For 15 crystals that contain calcium, the formation energy and band gap were calculated with PBEsol, using Quantum ESPRESSO. The results are collected in the table that follows. No calculation was needed for the mean atomic mass, which is fixed by the composition of each crystal. The band gaps given by PBEsol generally fall below the measured ones.

| crystal | structure | formation energy (eV/atom) | mean atomic mass (u) | band gap (eV) |
|---|---|---|---|---|
| Ca3As2O8 | R-3m | −2.275 | 30.6 | 3.9 |
| Ca2SnPCl3 | P4/mmm | −1.569 | 48.0 | 0.0 |
| SrCaPb2S6 | I-42m | −0.856 | 73.4 | 0.0 |
| CaZn3Cu2 | Cmmm | −0.211 | 60.6 | 0.0 |
| Ca3HfGeO7 | I4mm | −2.849 | 40.3 | 2.9 |
| K2CaZnF6 | P4/mmm | −2.991 | 29.8 | 4.7 |
| CaIr2As2 | I4/mmm | −0.529 | 114.9 | 0.0 |
| CaHgAs | P-62m | −0.669 | 105.2 | 0.0 |
| CaGa2 | R-3m | −0.221 | 59.8 | 0.0 |
| Ca2CoAg | P4/mmm | 0.139 | 61.7 | 0.0 |
| Ba3Ca3Hg4 | Amm2 | −0.456 | 133.5 | 0.0 |
| Ca2VBO6 | R3 | −2.688 | 23.8 | 2.9 |
| SrCaPb2Se6 | I-42m | −0.770 | 101.6 | 0.0 |
| Ca2Ge | P6_3/mmc | −0.606 | 50.9 | 0.0 |
| CaMgTi2O6 | Imm2 | −3.096 | 25.6 | 2.4 |

Crystals with a higher formation energy tend, on the whole, to have a smaller band gap. The trend fails for Ca3As2O8 against CaMgTi2O6: Ca3As2O8 leads in formation energy (−2.275 eV/atom against −3.096 eV/atom), but its band gap is larger (3.9 eV against 2.4 eV).

The spread in formation energy is bounded by CaMgTi2O6, at −3.096 eV/atom, and Ca2CoAg, at 0.139 eV/atom. The 4 crystals that contain oxygen have a mean formation energy of −2.727 eV/atom, the others one of −0.794 eV/atom.